Calculated minimum optical phonon frequency and volume per atom of crystals that contain tantalum

The table lists the minimum optical phonon frequency and volume per atom of 13 crystals that contain tantalum. All values were calculated with PBE in VASP.

\begin{tabular}{lrr}
\hline
crystal & min. optical phonon at Γ (cm⁻¹) & volume per atom (Å³) \\
\hline
TaMoN2 (P6\_3/mmc) & 108.1 & 10.54 \\
LuTaO4 (R-3m) & -66.5 & 11.27 \\
LiTa2AgO6 (R3) & 68.3 & 11.88 \\
ZrTaC2 (P4/mmm) & 189.3 & 12.03 \\
TaNbB2 (R-3m) & 183.3 & 12.20 \\
LiTaN2 (R-3m) & -192.2 & 12.63 \\
Rb2TaNbO6 (P4/mmm) & -277.4 & 13.48 \\
Rb2TaNbO6 (Fm-3m) & -220.6 & 13.48 \\
ScTaPb2O6 (Pmm2) & -76.8 & 14.19 \\
TiTaMo2 (P4/mmm) & 116.8 & 16.39 \\
LaTaPb2O6 (P4/mmm) & -328.7 & 16.55 \\
TaNbMo2 (P2/m) & 143.1 & 16.85 \\
TaAs2 (I4/mmm) & 155.5 & 16.96 \\
\hline
\end{tabular}

In this set, the minimum optical phonon frequency does not follow the volume per atom in any clear way.

The table lists phonon frequencies. A negative entry marks an imaginary frequency. An imaginary frequency means that the structure is not stable in this form. Calculations of this kind do not show whether all of these crystals can be made. Some exist only on paper.